Calculated density and mean nearest-neighbour distance: crystals of space group P4/nmm

Calculated density and mean nearest-neighbour distance of 9 crystals of space group P4/nmm are given below. Method: CHGNet 0.3.0. Program: the chgnet package. Unlike the other values, the mean atomic mass is not computed. It is derived from the formula.

```
crystal  density (g/cm³)  mean nearest-neighbour distance (Å)  mean atomic mass (u)
LiSc                1.96                               3.0707                 25.95
NaMnSb              4.56                               2.9099                 66.56
CeCoSi              6.94                               2.5446                 75.71
LiLaSO              4.61                               2.4080                 48.48
CeRuPO              7.46                               2.3524                 72.04
ZrPbN2              7.98                               2.1438                 81.61
HfPbN2             10.21                               2.1207                103.43
TiPbN2              7.96                               2.0540                 70.77
LaNiBN              7.08                               1.9066                 55.60
```

Crystals with a higher density mostly have a smaller mean nearest-neighbour distance. The tendency does not hold for ZrPbN2 and LaNiBN. Although the density of ZrPbN2 (7.98 g/cm³) is higher than that of LaNiBN (7.08 g/cm³), its mean nearest-neighbour distance (2.1438 Å) is larger than that of LaNiBN (1.9066 Å). Of the crystals listed, LiSc has the largest mean nearest-neighbour distance and LaNiBN the smallest. Down one group, with the other element fixed, the mean nearest-neighbour distance does not change in one direction: TiPbN2 2.0540 Å, ZrPbN2 2.1438 Å, HfPbN2 2.1207 Å.